Volume per atom, minimum direct gap and density for a set of crystals that contain potassium

The table below lists the volume per atom, minimum direct gap and density of 8 crystals that contain potassium, all calculated with PBE in GPAW.

```
crystal     structure  volume per atom (Å³)  minimum direct gap (eV)  density (g/cm³)
K4NaCl5          C2/m                  30.2                    5.012              2.0
KClO4           F-43m                  18.6                    5.130              2.1
K2PdCl4        P4/mmm                  30.4                    1.480              2.5
Rb2K2Se3S3         Cm                  32.3                    0.959              3.0
K2Ge2Se5       P2_1/m                  34.6                    1.827              3.3
RbK3Te4Se         R3m                  43.7                    0.989              3.3
KLiCu2Te2       P-3m1                  23.8                    0.791              5.0
KTlO2            R-3m                  16.3                    1.026              7.0
```

The density spans from 2.0 g/cm³ for K4NaCl5 up to 7.0 g/cm³ for KTlO2. Where the minimum direct gap is larger, the density is mostly lower. Compared with Rb2K2Se3S3, KTlO2 has the larger minimum direct gap (1.026 eV against 0.959 eV). Even so, its density is higher: 7.0 g/cm³ against 3.0 g/cm³. The 3 crystals that contain chlorine have a mean density of 2.2 g/cm³, the others one of 4.3 g/cm³.